### Computed longitudinal speed of sound, volume per atom and Young's modulus of crystals of space group Cmcm

For 12 crystals of space group Cmcm, the longitudinal speed of sound, volume per atom and Young's modulus were calculated with PBEsol using VASP, and the results are collected in the table.

| crystal | longitudinal speed of sound (km/s) | volume per atom (Å³) | Young's modulus (GPa) |
|---|---|---|---|
| K2AuSb | 2.47 | 32.816 | 22.79 |
| K2AuAs | 2.73 | 28.810 | 28.49 |
| K2NiAs2 | 3.34 | 25.741 | 33.38 |
| BaSn | 3.09 | 38.058 | 41.96 |
| Sn | 3.38 | 37.607 | 45.81 |
| InSb | 3.23 | 27.030 | 56.07 |
| SrSn | 3.61 | 33.678 | 56.26 |
| CaSn | 4.06 | 29.359 | 60.72 |
| CaGa | 4.57 | 24.800 | 67.43 |
| MoO3 | 6.63 | 14.079 | 140.27 |
| WO3 | 6.33 | 13.970 | 195.34 |
| HfSi2 | 5.83 | 15.893 | 246.66 |

HfSi2 gave the highest Young's modulus of all the crystals listed (246.66 GPa), and K2AuSb gave the lowest Young's modulus (22.79 GPa). Crystals with a higher longitudinal speed of sound mostly had a higher Young's modulus as well. Against this tendency, MoO3 had a higher longitudinal speed of sound than HfSi2 (6.63 km/s against 5.83 km/s) but a Young's modulus that was lower (140.27 GPa against 246.66 GPa). Along the series CaSn 60.72 GPa, SrSn 56.26 GPa, BaSn 41.96 GPa, in which one element moved down its group while the rest stayed the same, every step lowered the Young's modulus. A mean Young's modulus of 28.22 GPa was found for the 3 crystals that contain potassium, and one of 101.17 GPa for all others.